The table lists volume per atom and transverse speed of sound for 15 crystals that contain zirconium. All values were calculated at the PET-MAD-S 1.6 level with UPET.

```
crystal             volume per atom (Å³)  transverse speed of sound (km/s)
ZrAg (P4/mmm)                     19.834                               1.7
CsRbZrF6 (P-3m1)                  18.446                               1.8
ZrTaV4 (F-43m)                    15.758                               2.3
ZrRu (CsCl type)                  17.490                               2.6
Sc4Zr2VTe2 (Amm2)                 22.409                               2.6
ZrTiPd2Sn2 (P-4m2)                20.534                               2.6
Zr3TiPt4Si4 (Pm)                  16.003                               2.8
Zr2N2O (I4/mmm)                   17.793                               3.0
ZrRu3N4 (C2/m)                    10.190                               3.2
Zr3Ge3N8 (R3)                     12.574                               3.5
ZrSiC2 (P-4m2)                    13.194                               3.6
ZrHfCN (Pm)                       12.357                               4.0
ZrHfN2 (P-6m2)                    11.773                               4.1
Zr3Mo3C2N4 (P3m1)                 11.506                               4.4
Ca3ZrHf2N6 (C2/m)                 13.008                               4.4
```

The 3 crystals that contain hafnium have a mean transverse speed of sound of 4.2 km/s. The others average 2.8 km/s. The transverse speed of sound and the volume per atom tend to move in opposite directions. The tendency does not hold for Ca3ZrHf2N6 compared with ZrRu3N4. Ca3ZrHf2N6 has the higher transverse speed of sound, 4.4 km/s against 3.2 km/s. Its volume per atom of 13.008 Å³ is still larger than the 10.190 Å³ of ZrRu3N4.